The table lists maximum gap near the Fermi level and substitution energy for 13 point defects in crystals that contain indium. All values were calculated with r2SCAN in GPAW.

```
crystal      crystal structure                      defect  max. gap near the Fermi level (eV)  substitution energy (eV)
InF3                      R-3c  Sn-doped, cell of 32 atoms                                4.35                       1.8
InAlN2                    P3m1  Cd-doped, cell of 36 atoms                                1.37                       4.8
Al3InP4                  P-4m2  Pb-doped, cell of 32 atoms                                1.08                       1.9
InP                zinc blende  Ta-doped, cell of 32 atoms                                0.84                       1.4
InI                       Cmcm  Cd-doped, cell of 28 atoms                                0.78                       0.9
In2AsP                    P3m1  Cd-doped, cell of 36 atoms                                0.55                       1.0
In3AsP2                   Pmm2  Sb-doped, cell of 24 atoms                                0.46                       0.6
CuInS2                   I-42d  Ag-doped, cell of 32 atoms                                0.42                       1.8
Ga2InAs3                  P3m1   C-doped, cell of 36 atoms                                0.42                       2.5
GaInCuAgSe4                I-4  Hg-doped, cell of 32 atoms                                0.35                       1.5
AlIn2N3                   P3m1  Ge-doped, cell of 24 atoms                                0.33                       3.3
InAlSb2                    R3m  Pb-doped, cell of 28 atoms                                0.26                       1.1
AlIn2Sb3                 I-4m2  Pb-doped, cell of 30 atoms                                0.23                       1.1
```

No clear link between maximum gap near the Fermi level and substitution energy appears here. Split the table. The 5 crystals that contain aluminium average 2.4 eV in substitution energy, the remaining ones 1.4 eV. Neutral defects only. Each energy assumes atoms are exchanged with the pure elements.